# Comparing crystals of space group P4/mmm by longitudinal speed of sound, maximum zone-centre phonon frequency without LO shift, elastic constant C33 and elastic constant C12

None of the numbers below were measured. The longitudinal speed of sound, maximum zone-centre phonon frequency without LO shift, elastic constant C33 and elastic constant C12 of these 9 crystals of space group P4/mmm were calculated with PET-OMat-S in UPET.

```
crystal,longitudinal speed of sound (km/s),"max. phonon at Γ, no LO shift (cm⁻¹)",C33 (GPa),C12 (GPa)
ZrTi2VN4,8.54,633,462.49,209.36
TaRu,4.78,146,336.24,195.33
Li2AlPTe,4.60,440,57.99,70.04
Y2GaAg,3.90,148,82.22,56.44
Mn3Co,5.29,283,151.49,55.15
GeSnTeSe,3.65,98,132.26,51.25
ZnHgSeS,3.61,181,98.84,43.65
Lu2Ga8Cu,3.80,209,121.73,36.29
Li5InP,4.30,451,26.61,19.32
```

Of all the crystals here, ZrTi2VN4 has the highest longitudinal speed of sound (8.54 km/s) and ZnHgSeS the lowest (3.61 km/s). A higher elastic constant C12 mostly comes with a higher longitudinal speed of sound. Not every crystal fits. GeSnTeSe has an elastic constant C12 of 51.25 GPa and Li5InP one of 19.32 GPa, so the elastic constant C12 of GeSnTeSe is higher. Yet the longitudinal speed of sound of GeSnTeSe is lower: 3.65 km/s against 4.30 km/s.